### Table of elastic constant C33, Poisson's ratio and elastic constant C12 for crystals that contain nitrogen

We calculated the elastic constant C33, Poisson's ratio and elastic constant C12 of 9 crystals that contain nitrogen. The method was PET-MAD-S 1.6. The program was UPET. The results are collected in the table below.

```
crystal            C33 (GPa)  Poisson's ratio  C12 (GPa)
TaNb2V3N6 (P-6)       650.69             0.24        216
Ga2InB3N6 (P3m1)      665.68             0.37        226
CaScGaN2 (R3m)        223.99             0.21         61
LaScAlN3 (P3m1)       381.57             0.29        123
AlBN2 (P-4m2)         535.69             0.21         39
TiMoN (I-4m2)         255.83             0.29        139
Ti3TaAl2N2 (P3m1)     282.93             0.19         57
ZnGeN2 (R3m)          326.26             0.27        108
AlGa2As2N (P3m1)      203.06             0.29         69
```

Let us start with the Poisson's ratio. Ga2InB3N6 has the highest Poisson's ratio in the table, at 0.37. Ti3TaAl2N2 has the lowest, at 0.19. A pattern appears when we sort by elastic constant C12. As the elastic constant C12 becomes higher, the Poisson's ratio mostly becomes higher. Some crystals may break the pattern. Not every crystal follows this trend. Compare TaNb2V3N6 with AlGa2As2N. TaNb2V3N6 has the higher elastic constant C12 of the two, 216 GPa against 69 GPa. Yet its Poisson's ratio is lower, 0.24 against 0.29.